## Calculated effective hole mass, band gap and effective electron mass for crystals of four elements

This table holds calculated effective hole mass, band gap and effective electron mass for 6 crystals of four elements. The calculations used vdW-DF-cx and were run in SIESTA 5.4.2. Before these calculations, I relaxed the crystal structures with PBE+D3(BJ). The mean atomic mass in the table is not a result of the calculations. It follows from the formula of each crystal.

```
crystal,structure,mean atomic mass (u),hole mass (mₑ),band gap (eV),electron mass (mₑ)
ZrGePb2O6,Amm2,67,0.531,2.1,0.40
AlB3PN3,Pmm2,17,0.475,1.4,0.47
ZrHfSnS6,P3m1,65,0.675,0.7,0.52
GaB3PN3,Pmm2,22,0.476,1.4,0.54
Al8Te3Se3S2,P3m1,56,0.327,0.7,0.54
W3MoSe5S3,P3m1,95,1.021,0.6,0.61
```

The effective electron mass is largest for W3MoSe5S3 (0.61 mₑ) and smallest for ZrGePb2O6 (0.40 mₑ). Where the band gap is larger, the effective electron mass is mostly smaller. An exception to this is GaB3PN3. Its band gap (1.4 eV) is larger than that of ZrHfSnS6 (0.7 eV), yet its effective electron mass (0.54 mₑ) is larger than the 0.52 mₑ of ZrHfSnS6. Crystals that contain sulfur (3 of them) average 0.56 mₑ in effective electron mass, while the others average 0.47 mₑ.

Whether each of these crystals can actually be made is not something these calculations show, and some exist only on paper.